For a first look at point defects in crystals that contain cobalt, the table shows the substitution energy, distance to the site's neighbours and change in volume per atom of 13 of them, as calculated with PET-OMat-S in UPET.

```
crystal    crystal structure                      defect  substitution energy (eV)  mean distance to neighbours (Å)  change in volume (%)
NbCo2            cubic Laves  Ti-doped, cell of 24 atoms                      -0.5                           2.8005                 -0.40
CoSbS                 Pmn2_1  Fe-doped, cell of 24 atoms                       0.2                           2.3933                 -0.34
MnCo2Ge              Heusler  Ga-doped, cell of 32 atoms                      -0.1                           2.4995                 -0.22
HfCo               CsCl type  Sc-doped, cell of 32 atoms                      -0.1                           2.7721                 -0.09
Fe2CoGe                F-43m  Mn-doped, cell of 32 atoms                      -0.2                           2.4912                 -0.02
CaCo2As2              I4/mmm  Cu-doped, cell of 25 atoms                       0.5                           2.4088                  0.68
Al5CoAg2               P-3m1  Ge-doped, cell of 32 atoms                       0.4                           2.9001                  0.77
Zr4Co7Si6              Im-3m  Cu-doped, cell of 34 atoms                       1.0                           2.6152                  1.11
NbCo4Mo                F-43m  Zr-doped, cell of 24 atoms                      -0.3                           2.8426                  1.15
Co3Si               P6_3/mmc  Al-doped, cell of 24 atoms                       0.4                           2.5020                  1.37
CoP3                    Im-3  Cu-doped, cell of 32 atoms                       2.5                           2.3333                  1.40
VCoSi           half-Heusler  Sn-doped, cell of 24 atoms                       1.7                           2.4611                  2.74
CoSi2               fluorite  Ti-doped, cell of 24 atoms                       1.2                           2.5571                  3.98
```

As a general tendency, the substitution energy is higher where the change in volume per atom is larger. Zr-doped NbCo4Mo and Fe-doped CoSbS go against this. With 1.15 %, Zr-doped NbCo4Mo has the larger change in volume per atom (for Fe-doped CoSbS it is -0.34 %), but the substitution energy of Zr-doped NbCo4Mo, -0.3 eV, is lower than that of Fe-doped CoSbS, 0.2 eV. The largest change in volume per atom belongs to Ti-doped CoSi2 (3.98 %), and the smallest to Ti-doped NbCo2 (-0.40 %). We can split the table into two groups: 4 crystals that contain silicon, with a mean change in volume per atom of 2.30 %, and the rest, with a mean of 0.33 %.